### Computed density and volume per atom for crystals that contain zirconium

For 7 crystals that contain zirconium, the density and volume per atom were calculated with PBEsol using Quantum ESPRESSO. The results are tabulated below. Mean atomic masses were taken from the formulas, not from the calculations.

```json
[
  {"crystal": "ZrWGe (Ima2)", "mean atomic mass (u)": 116, "density (g/cm³)": 11.33, "volume per atom (Å³)": 16.980},
  {"crystal": "ZrCuSiAs (P4/nmm)", "mean atomic mass (u)": 64, "density (g/cm³)": 6.80, "volume per atom (Å³)": 15.728},
  {"crystal": "Zr3HfO8 (Cmmm)", "mean atomic mass (u)": 48, "density (g/cm³)": 6.35, "volume per atom (Å³)": 12.652},
  {"crystal": "Zr5Hf2N7 (C2/m)", "mean atomic mass (u)": 65, "density (g/cm³)": 9.26, "volume per atom (Å³)": 11.671},
  {"crystal": "Zr3PbO4F6 (Fm-3m)", "mean atomic mass (u)": 47, "density (g/cm³)": 6.77, "volume per atom (Å³)": 11.548},
  {"crystal": "ZrWN2O2 (Pc)", "mean atomic mass (u)": 56, "density (g/cm³)": 8.54, "volume per atom (Å³)": 10.863},
  {"crystal": "ZrWMo4N6 (P3m1)", "mean atomic mass (u)": 62, "density (g/cm³)": 10.16, "volume per atom (Å³)": 10.121}
]
```

At the top of the range for density stood ZrWGe with 11.33 g/cm³, and at the bottom stood Zr3HfO8 with 6.35 g/cm³. A higher mean atomic mass tended to go with a higher density in this table. One case ran the other way: ZrCuSiAs, with the higher mean atomic mass (64 u against 56 u for ZrWN2O2), had a density of 6.80 g/cm³, lower than the 8.54 g/cm³ of ZrWN2O2. ZrCuSiAs had heavier atoms than ZrWN2O2 and was still less dense. This followed entirely from the larger volume per atom, 15.728 Å³ compared with 10.863 Å³, since density is mean atomic mass over volume per atom. Mean density: 10.01 g/cm³ for the 3 crystals that contain tungsten, 7.29 g/cm³ for the others.